This table holds the minimum direct gaps of 7 crystals of space group P4/mmm, calculated with PBE0 in VASP. The structures were relaxed beforehand with PBEsol, not with the method used here. The mean atomic mass in the table is not a calculated result. It follows from the formula.

| crystal | mean atomic mass (u) | minimum direct gap (eV) |
|---|---|---|
| ScPb2BiO6 | 76.43 | 1.7 |
| CsGeI2F | 95.67 | 1.9 |
| Ti2SiPb3O9 | 59.29 | 3.0 |
| HfSnPb2O6 | 80.76 | 4.3 |
| NaLaTi2O6 | 35.36 | 4.5 |
| Lu2ScAlO6 | 51.79 | 4.9 |
| ScTlF4 | 54.22 | 6.7 |

- I get the largest minimum direct gap for ScTlF4, at 6.7 eV, and the smallest minimum direct gap for ScPb2BiO6, at 1.7 eV.
- As a rule in this table, a larger minimum direct gap goes together with a lower mean atomic mass.
- I note ScTlF4 against NaLaTi2O6 as an exception: the minimum direct gap is 6.7 eV vs. 4.5 eV, so the minimum direct gap of ScTlF4 is larger, while its mean atomic mass, 54.22 u, is higher than the 35.36 u I get for NaLaTi2O6.
- Mean minimum direct gap: 3.0 eV for the 3 crystals that contain lead, 4.5 eV for the others.